Results for crystals of three elements (electronic permittivity and minimum direct gap)

For this table I ran the unnamed code with PBE on 11 crystals of three elements and took their electronic permittivity and minimum direct gap from the output. All structures had been relaxed with PBEsol first, and I used them as they were. I added the mean atomic mass for comparison, but it comes straight from the formula rather than from the calculations.

```
crystal         mean atomic mass (u)  electronic relative permittivity  minimum direct gap (eV)
Li2SO4 (Fddd)                     16                             2.532                    6.300
Na2SO4 (Fddd)                     20                             2.258                    5.231
TiSi2O6 (C2)                      22                             2.867                    4.365
Na2CO3 (C2/m)                     18                             2.360                    4.141
MgGeO3 (R-3)                      29                             3.628                    4.140
Si3GeO8 (C2/m)                    24                             3.663                    3.902
MgTiO3 (R-3)                      24                             4.715                    3.659
ScGaN2 (R-3m)                     36                             8.895                    2.894
ScAlN2 (R-3m)                     25                             7.980                    2.570
Ag2SO4 (Fddd)                     45                             3.728                    1.486
Na6S5O (P31m)                     26                             3.639                    1.309
```

Li2SO4 comes out on top in minimum direct gap at 6.300 eV, while Na6S5O sits at the bottom with 1.309 eV. Where the minimum direct gap is larger, the mean atomic mass is mostly lower. MgGeO3 and MgTiO3 don't fit the trend. Although MgGeO3 has the larger minimum direct gap (4.140 eV versus 3.659 eV), its mean atomic mass is higher: 29 u against 24 u. A further case is ScGaN2 compared with Na6S5O. With 2.894 eV against 1.309 eV, ScGaN2 has a larger minimum direct gap, though its mean atomic mass is higher, at 36 u for ScGaN2 and 26 u for Na6S5O.